### Calculated isotopically pure lattice thermal conductivity at 300 K and minimum direct gap of crystals of space group I-42d

The following table gives 10 crystals of space group I-42d together with their isotopically pure lattice thermal conductivity at 300 K and minimum direct gap, as obtained from r2SCAN calculations run in the unnamed plane-wave code.

| crystal | lattice thermal conductivity at 300 K, single isotopes (W/(m K)) | minimum direct gap (eV) |
|---|---|---|
| ZnBeS2 | 20.89 | 3.6 |
| Mg2TeSe | 11.53 | 3.0 |
| MgCdS2 | 8.58 | 2.7 |
| CdZnS2 | 11.18 | 2.0 |
| GaAlP2 | 45.72 | 1.9 |
| GaAlAs2 | 39.83 | 1.8 |
| CuBSe2 | 7.67 | 1.7 |
| BeGeAs2 | 47.50 | 1.4 |
| MgHgSe2 | 0.94 | 1.2 |
| In2AsP | 39.64 | 0.5 |

ZnBeS2 stands out with the largest minimum direct gap in the table (3.6 eV), while the smallest minimum direct gap belongs to In2AsP (0.5 eV). The minimum direct gap and the isotopically pure lattice thermal conductivity at 300 K seem to vary independently in this set of crystals, with no clear pattern linking them. It helps to split the table in two. Of the crystals, 3 contain sulfur, and their mean minimum direct gap is 2.8 eV, whereas the other crystals have a mean of 1.6 eV.